### A table of crystals of space group I4/mmm that contain oxygen with their density and mean nearest-neighbour distance

The table covers 19 crystals of space group I4/mmm that contain oxygen. Its columns give the density and mean nearest-neighbour distance, computed with SevenNet-0 in SevenNet. One column is different: the mean atomic mass is taken from the formula, not from the calculations.

| crystal | density (g/cm³) | mean nearest-neighbour distance (Å) | mean atomic mass (u) |
|---|---|---|---|
| SiO2 | 1.9 | 1.6157 | 20.0 |
| CaO2 | 3.2 | 1.8326 | 24.0 |
| Ca2ZnCl2O2 | 3.5 | 2.3504 | 35.5 |
| CsO2 | 3.7 | 1.9259 | 55.0 |
| Ca4Sb2O | 3.8 | 2.6959 | 60.0 |
| MgTi2O4 | 4.1 | 1.8381 | 26.3 |
| Mg2ZnO3 | 4.6 | 2.1264 | 27.0 |
| Ge2SnO3 | 5.0 | 2.0272 | 52.0 |
| Ba3SeO2 | 5.1 | 2.7283 | 87.2 |
| Sr2MnO4 | 5.2 | 2.1044 | 42.0 |
| Sr2RhO4 | 5.7 | 2.1385 | 48.9 |
| Mn2CuO3 | 5.8 | 2.1674 | 36.9 |
| Ba4Zr2TiNbO12 | 6.1 | 2.2298 | 53.2 |
| Sr2PbO4 | 6.3 | 2.2143 | 63.8 |
| Ba3Sn2O7 | 6.5 | 2.2657 | 63.5 |
| Ba4Zr2SnPbO12 | 6.7 | 2.2906 | 62.5 |
| Sb2SeO2 | 6.8 | 2.4508 | 70.9 |
| Sr4Hf3O10 | 6.9 | 2.2089 | 61.5 |
| Ba4TiTa2FeO12 | 7.1 | 2.1514 | 60.3 |

On the whole, a crystal with a higher density also has a higher mean atomic mass. This is a tendency, not a law. Mn2CuO3 is an exception. Its density is higher than that of Ca4Sb2O (5.8 g/cm³ against 3.8 g/cm³). Yet its mean atomic mass is lower: 36.9 u against 60.0 u. Compare Ca4Sb2O with Mn2CuO3. The first has heavier atoms but the lower density. The whole reason is the room they take up: 25.991 Å³ per atom, against 10.648 Å³. Density is mean atomic mass over volume per atom. Compare Ba3SeO2 and Sr2MnO4. The density is nearly equal, 5.1 g/cm³ against 5.2 g/cm³, but the mean atomic mass is not: 87.2 u for Ba3SeO2, 42.0 u for Sr2MnO4.